**Mean nearest-neighbour distance, net spin moment per atom, formation energy and density for a set of crystals of three elements**

For 9 crystals of three elements, the mean nearest-neighbour distance, net spin moment per atom, formation energy and density given here were calculated with PBEsol, using VASP 6.6.1.

```json
[
  {"crystal": "Ni2AgIr3 (P3m1)", "mean nearest-neighbour distance (Å)": 2.5560, "net moment per atom (μB)": 0.25, "formation energy (eV/atom)": 0.19, "density (g/cm³)": 16.46},
  {"crystal": "Zr2FeNi3 (R-3m)", "mean nearest-neighbour distance (Å)": 2.5583, "net moment per atom (μB)": 0.14, "formation energy (eV/atom)": -0.38, "density (g/cm³)": 8.52},
  {"crystal": "MnCoP4 (P2/m)", "mean nearest-neighbour distance (Å)": 2.2358, "net moment per atom (μB)": 0.10, "formation energy (eV/atom)": -0.63, "density (g/cm³)": 5.26},
  {"crystal": "Eu3In4Pd4 (I-43m)", "mean nearest-neighbour distance (Å)": 2.7505, "net moment per atom (μB)": 1.91, "formation energy (eV/atom)": -0.58, "density (g/cm³)": 8.43},
  {"crystal": "Mn2Fe3Co3 (R-3m)", "mean nearest-neighbour distance (Å)": 2.4137, "net moment per atom (μB)": 2.06, "formation energy (eV/atom)": 0.05, "density (g/cm³)": 8.60},
  {"crystal": "NbV3O8 (C222)", "mean nearest-neighbour distance (Å)": 1.9219, "net moment per atom (μB)": 0.33, "formation energy (eV/atom)": -2.50, "density (g/cm³)": 4.58},
  {"crystal": "ZnNi4O5 (Immm)", "mean nearest-neighbour distance (Å)": 2.0543, "net moment per atom (μB)": 0.55, "formation energy (eV/atom)": -0.71, "density (g/cm³)": 7.03},
  {"crystal": "Ga4Co3Ir (Im-3m)", "mean nearest-neighbour distance (Å)": 2.5109, "net moment per atom (μB)": 0.06, "formation energy (eV/atom)": -0.32, "density (g/cm³)": 11.04},
  {"crystal": "Mn3Cd3O8 (C2/m)", "mean nearest-neighbour distance (Å)": 1.9872, "net moment per atom (μB)": 0.72, "formation energy (eV/atom)": -1.45, "density (g/cm³)": 6.25}
]
```

Crystals with a larger mean nearest-neighbour distance mostly also have a higher formation energy. For Eu3In4Pd4 (mean nearest-neighbour distance 2.7505 Å, formation energy -0.58 eV/atom) and Mn2Fe3Co3 (mean nearest-neighbour distance 2.4137 Å, formation energy 0.05 eV/atom), the tendency fails: the larger mean nearest-neighbour distance belongs to Eu3In4Pd4, yet its formation energy is lower. Of all entries, NbV3O8 has the smallest mean nearest-neighbour distance at 1.9219 Å, and Eu3In4Pd4 the largest at 2.7505 Å.